This data set contains 9 crystals that contain gold. For each, the unnamed code with PBE provides the calculated effective electron mass and shear modulus.

```
crystal	electron mass (mₑ)	shear modulus (GPa)
NbAu3Se2S2 (Cmm2)	0.219	17.9
NbAu3Se3S (R3m)	0.208	17.3
LiAuTe (Fddd)	0.381	4.4
InAu7O4 (C2/m)	0.742	5.4
ScGaAu2S4 (P-3m1)	0.190	20.8
Na6CuAuO4 (Cmmm)	1.053	15.5
K2Au2GeSe4 (Fddd)	0.248	6.7
NbAu3Se4 (P-43m)	0.198	16.6
CsAu3PCl (P3m1)	0.164	3.3
```

Across these crystals, the effective electron mass and the shear modulus do not relate in any obvious pattern. The mean effective electron mass is 0.218 mₑ among the 4 crystals that contain selenium and 0.506 mₑ among the others. The table's largest effective electron mass belongs to Na6CuAuO4 (1.053 mₑ), its smallest to CsAu3PCl (0.164 mₑ).

These results describe crystals that may or may not be made in practice, and some of them exist only on paper.